# Fermi velocity and mean nearest-neighbour distance across crystals of two elements

The Fermi velocity and mean nearest-neighbour distance below are computed values. We got them with rSCAN in VASP 6.6.1, for 12 crystals of two elements.

| crystal | mean Fermi velocity (×10⁵ m/s) | mean nearest-neighbour distance (Å) |
|---|---|---|
| TiPt3 (Cu3Au type) | 2.765 | 2.7743 |
| NiCu (P4/mmm) | 3.296 | 2.4674 |
| ReMo3 (P4/mmm) | 5.552 | 2.7153 |
| TiTa (Cmmm) | 3.637 | 2.8241 |
| AlIr (CsCl type) | 5.026 | 2.5925 |
| ScSe (rock salt) | 6.602 | 2.7308 |
| ScPt3 (Cu3Au type) | 4.018 | 2.8169 |
| ZnSe (rock salt) | 4.201 | 2.6578 |
| LuPt3 (Cu3Au type) | 4.173 | 2.8706 |
| Cr3Re (P4/mmm) | 3.788 | 2.5121 |
| MoN (WC type) | 6.455 | 2.1787 |
| WSi (WC type) | 5.093 | 2.5130 |

Sort by the Fermi velocity and look at the mean nearest-neighbour distance. It jumps around. No clear relation. For the mean nearest-neighbour distance, the two ends are LuPt3 at 2.8706 Å and MoN at 2.1787 Å.